We used UPET 0.3.1 with PET-MAD-S 1.6 to calculate the maximum shift of a host atom, outward shift of the neighbours and defect formation energy of 10 lithium vacancies. The table shows the values.

```json
[
  {"crystal": "LiHg3", "crystal structure": "P6_3/mmc", "defect": "Li vacancy, +1.2% biaxial strain in the (0001) plane, cell of 23 atoms", "max. shift of a host atom (Å)": 0.049, "mean outward shift of neighbours (Å)": -0.031, "defect formation energy (eV)": 0.20},
  {"crystal": "LiMgSb", "crystal structure": "half-Heusler", "defect": "Li vacancy, cell of 47 atoms", "max. shift of a host atom (Å)": 0.576, "mean outward shift of neighbours (Å)": -0.248, "defect formation energy (eV)": 0.20},
  {"crystal": "Li2Zn", "crystal structure": "R3m", "defect": "Li vacancy (site 2 of 2), cell of 26 atoms", "max. shift of a host atom (Å)": 0.110, "mean outward shift of neighbours (Å)": -0.041, "defect formation energy (eV)": 0.51},
  {"crystal": "Li2InPd", "crystal structure": "F-43m", "defect": "Li vacancy (next to 4 In and 4 Li), cell of 31 atoms", "max. shift of a host atom (Å)": 0.171, "mean outward shift of neighbours (Å)": -0.127, "defect formation energy (eV)": 0.82},
  {"crystal": "LiHg2Bi", "crystal structure": "Heusler", "defect": "Li vacancy, cell of 31 atoms", "max. shift of a host atom (Å)": 0.105, "mean outward shift of neighbours (Å)": -0.105, "defect formation energy (eV)": 0.84},
  {"crystal": "Li2CdGe", "crystal structure": "Heusler", "defect": "Li vacancy, cell of 31 atoms", "max. shift of a host atom (Å)": 0.432, "mean outward shift of neighbours (Å)": -0.217, "defect formation energy (eV)": 0.89},
  {"crystal": "LiPt", "crystal structure": "CsCl type", "defect": "Li vacancy, cell of 31 atoms", "max. shift of a host atom (Å)": 0.067, "mean outward shift of neighbours (Å)": -0.067, "defect formation energy (eV)": 0.91},
  {"crystal": "Li3In", "crystal structure": "I4/mmm", "defect": "Li vacancy (site 1 of 2), cell of 31 atoms", "max. shift of a host atom (Å)": 0.099, "mean outward shift of neighbours (Å)": -0.045, "defect formation energy (eV)": 1.04},
  {"crystal": "LiPd", "crystal structure": "WC type", "defect": "Li vacancy, cell of 35 atoms", "max. shift of a host atom (Å)": 0.092, "mean outward shift of neighbours (Å)": -0.048, "defect formation energy (eV)": 1.36},
  {"crystal": "LiYS2", "crystal structure": "R-3m", "defect": "Li vacancy, cell of 27 atoms", "max. shift of a host atom (Å)": 0.094, "mean outward shift of neighbours (Å)": 0.081, "defect formation energy (eV)": 3.40}
]
```

The maximum shift of a host atom is largest for the Li vacancy in LiMgSb and smallest for the Li vacancy in LiHg3. Crystals with a larger outward shift of the neighbours mostly have a smaller maximum shift of a host atom. Compare the Li vacancy in Li2Zn and the Li vacancy in LiPt. The outward shift of the neighbours is −0.041 Å for the Li vacancy in Li2Zn and −0.067 Å for the Li vacancy in LiPt. The maximum shift of a host atom of the Li vacancy in Li2Zn, 0.110 Å, is nevertheless larger than that of the Li vacancy in LiPt, 0.067 Å.

The defects carry no charge. Their energies refer to atoms exchanged with the pure elements.